Computed Poisson's ratio and lattice parameter c for crystals with the wurtzite structure

We calculated the Poisson's ratio and lattice parameter c of 14 crystals with the wurtzite structure with PBE in SIESTA 5.4.2. The table collects the results.

<table>
<tr><th>crystal</th><th>Poisson's ratio</th><th>c (Å)</th></tr>
<tr><td>CdTe</td><td>0.35</td><td>7.5901</td></tr>
<tr><td>MgTe</td><td>0.35</td><td>7.5302</td></tr>
<tr><td>HgTe</td><td>0.35</td><td>7.5153</td></tr>
<tr><td>AlSb</td><td>0.26</td><td>7.2423</td></tr>
<tr><td>CdSe</td><td>0.38</td><td>7.1601</td></tr>
<tr><td>HgSe</td><td>0.39</td><td>7.0627</td></tr>
<tr><td>MgSe</td><td>0.33</td><td>6.9021</td></tr>
<tr><td>CdS</td><td>0.37</td><td>6.8385</td></tr>
<tr><td>MnSe</td><td>0.41</td><td>6.8045</td></tr>
<tr><td>SiGe</td><td>0.20</td><td>6.5490</td></tr>
<tr><td>InN</td><td>0.31</td><td>5.8381</td></tr>
<tr><td>GaN</td><td>0.25</td><td>5.2616</td></tr>
<tr><td>MgO</td><td>0.34</td><td>5.0507</td></tr>
<tr><td>CuH</td><td>0.36</td><td>4.5536</td></tr>
</table>

No clear relation between Poisson's ratio and lattice parameter c appears in these data. The mean Poisson's ratio is 0.38 for the 4 crystals that contain selenium and 0.31 for the others.